Calculations with r2SCAN in GPAW have now been completed for 13 aluminium-doped crystals, and the table presents the resulting change in volume per atom and substitution energy.

```
crystal  crystal structure                      defect  change in volume (%)  substitution energy (eV)
Si7Sn                 Amm2  Al-doped, cell of 32 atoms                  −1.1                     0.169
Si3N4                I-43d  Al-doped, cell of 28 atoms                   1.5                     0.985
SnC            zinc blende  Al-doped, cell of 32 atoms                  −1.6                    −0.829
HfSiC2                 R3m  Al-doped, cell of 28 atoms                   1.0                     0.714
Si3GeO8               Cmmm  Al-doped, cell of 24 atoms                   1.8                     0.904
V6SiAs                Pm-3  Al-doped, cell of 32 atoms                   0.6                     1.607
SiGe3                 P3m1  Al-doped, cell of 36 atoms                   0.4                     0.434
Si5Pb                 P3m1  Al-doped, cell of 24 atoms                  −2.4                    −1.036
SiGe7                 Amm2  Al-doped, cell of 32 atoms                   0.1                     0.192
CoSi2             fluorite  Al-doped, cell of 24 atoms                   3.6                     2.405
WSiC2               P6_3mc  Al-doped, cell of 32 atoms                   1.0                    −0.110
Nb3Ge                Pm-3n  Al-doped, cell of 32 atoms                   0.3                     0.410
SiC                 P6_3mc  Al-doped, cell of 32 atoms                   1.0                     1.671
```

In general, the larger the change in volume per atom, the higher the substitution energy, with some exceptions. One departure from the trend concerns Al-doped Si3GeO8 and Al-doped SiC. With a change in volume per atom of 1.8 %, Al-doped Si3GeO8 lies above Al-doped SiC at 1.0 %, but its substitution energy, 0.904 eV, is lower than that of Al-doped SiC, 1.671 eV.

A similar departure is observed when Al-doped WSiC2 is compared with Al-doped SiGe3. The change in volume per atom is larger for Al-doped WSiC2 (1.0 %) than for Al-doped SiGe3 (0.4 %), whereas the substitution energy of Al-doped WSiC2 (−0.110 eV) is lower than that of Al-doped SiGe3 (0.434 eV). The substitution energy ranges from −1.036 eV for Al-doped Si5Pb to 2.405 eV for Al-doped CoSi2. Each defect is taken to be neutral, and its energy refers to exchange of atoms with the pure elements.